Calculated density of states near the Fermi level, density and volume per atom of crystals that contain platinum

Calculations with MS2 in VASP 6.6.1 provided the density of states near the Fermi level, density and volume per atom of 11 crystals that contain platinum, which are listed in the table below.

```
crystal         structure  DOS within 0.2 eV of the Fermi level (states/eV per atom)  density (g/cm³)  volume per atom (Å³)
PdPt                 R-3m                                                      1.673            17.05                  14.7
Hg2Pt              P4/mmm                                                      0.323            15.15                  21.8
Pt2SiGe              P4mm                                                      0.152            13.63                  14.9
ScPt2Sn           Heusler                                                      0.487            13.20                  17.4
PtSi               P4/nmm                                                      0.122            13.01                  14.2
AlAgPtRu2            I4mm                                                      1.058            12.34                  14.3
In2Pt        antifluorite                                                      0.372            10.96                  21.4
Ga2Pt        antifluorite                                                      0.368            10.82                  17.1
PtSn2            fluorite                                                      0.329            10.82                  22.1
Al2Pt        antifluorite                                                      0.385             8.08                  17.1
Mg3PtTe2Se2          Pmmm                                                      0.314             6.32                  22.4
```

The highest density of states near the Fermi level in the table belongs to PdPt (1.673 states/eV per atom), the lowest to PtSi (0.122 states/eV per atom). No clear trend connects the volume per atom with the density of states near the Fermi level among these crystals. The series Al2Pt 0.385 states/eV per atom, Ga2Pt 0.368 states/eV per atom, In2Pt 0.372 states/eV per atom differs in only one element, taken from successive rows of the same group. The density of states near the Fermi level shows no steady trend along it. PdPt and Pt2SiGe have nearly the same volume per atom, 14.7 Å³ and 14.9 Å³, but clearly different values of density of states near the Fermi level, 1.673 states/eV per atom and 0.152 states/eV per atom.